The band gap, volume per atom and effective hole mass were calculated for 11 crystals of four elements. The method is PBEsol. The program is the unnamed code. The band gaps here use PBEsol. They are usually smaller than measured values. These calculations do not show whether all of these crystals can be made. Some exist only on paper.

| crystal | band gap (eV) | volume per atom (Å³) | hole mass (mₑ) |
|---|---|---|---|
| ZnCdTeSe (R3m) | 0.6 | 27.98 | 0.16 |
| Ga2Cu2SeS3 (C2) | 0.6 | 19.02 | 0.28 |
| Zn2GaCuS4 (I-42m) | 1.3 | 18.73 | 0.40 |
| ZrSn2Pb3O9 (P4mm) | 1.9 | 13.95 | 0.97 |
| Sr2CdWO6 (Imm2) | 2.9 | 13.89 | 0.70 |
| LaLuY2O6 (P3m1) | 3.9 | 13.74 | 1.23 |
| Sc2AlGa2N5 (I-4m2) | 2.2 | 12.29 | 1.04 |
| LiCrSO (P3m1) | 0.5 | 11.94 | 2.12 |
| ScGaIn2O6 (R3) | 2.4 | 11.58 | 1.88 |
| NaAl3Ag2O6 (C2/m) | 1.3 | 10.18 | 1.16 |
| MgZnH3F (Amm2) | 1.4 | 9.85 | 0.59 |

The effective hole mass ranges from 0.16 mₑ for ZnCdTeSe to 2.12 mₑ for LiCrSO. Crystals with a larger volume per atom mostly have a smaller effective hole mass. The tendency does not hold for LaLuY2O6 and MgZnH3F. The volume per atom of LaLuY2O6 is larger (13.74 Å³, against 9.85 Å³ for MgZnH3F). Its effective hole mass is larger (1.23 mₑ, against 0.59 mₑ).